Computed elastic constant C33, Young's modulus and longitudinal speed of sound for crystals that contain bismuth

Calculated elastic constant C33, Young's modulus and longitudinal speed of sound for 9 crystals that contain bismuth follow. Method: SevenNet-0, program: SevenNet.

| crystal | C33 (GPa) | Young's modulus (GPa) | longitudinal speed of sound (km/s) |
|---|---|---|---|
| LaGa2BiO6 (P4/mmm) | 275.89 | 210.2 | 5.9 |
| Al2RuBiO6 (R3) | 195.87 | 158.1 | 5.5 |
| Li2NbBiO6 (R-3) | 158.54 | 144.1 | 5.4 |
| Ga6BiPO14 (R3m) | 150.39 | 108.5 | 5.5 |
| ScRuBi2O6 (R3) | 96.88 | 93.8 | 4.1 |
| KNaBi2O6 (R3) | 53.93 | 57.1 | 3.7 |
| TlBiF4 (P-42_1m) | 53.31 | 22.1 | 2.7 |
| LiBi (P4/mmm) | 35.38 | 24.3 | 2.5 |
| TlBiTe2 (R-3m) | 32.34 | 31.7 | 2.4 |

Longitudinal speed of sound ranges from 2.4 km/s for TlBiTe2 to 5.9 km/s for LaGa2BiO6. As a rule, the longitudinal speed of sound is higher in crystals whose elastic constant C33 is higher. An exception: Li2NbBiO6 has a higher elastic constant C33 than Ga6BiPO14 (158.54 GPa, 150.39 GPa), while its longitudinal speed of sound of 5.4 km/s is lower than the 5.5 km/s of Ga6BiPO14. For the 6 crystals that contain oxygen, the mean longitudinal speed of sound comes to 5.0 km/s. The other crystals give 2.5 km/s.

These calculations do not show whether every one of these crystals can be made. Some exist only on paper.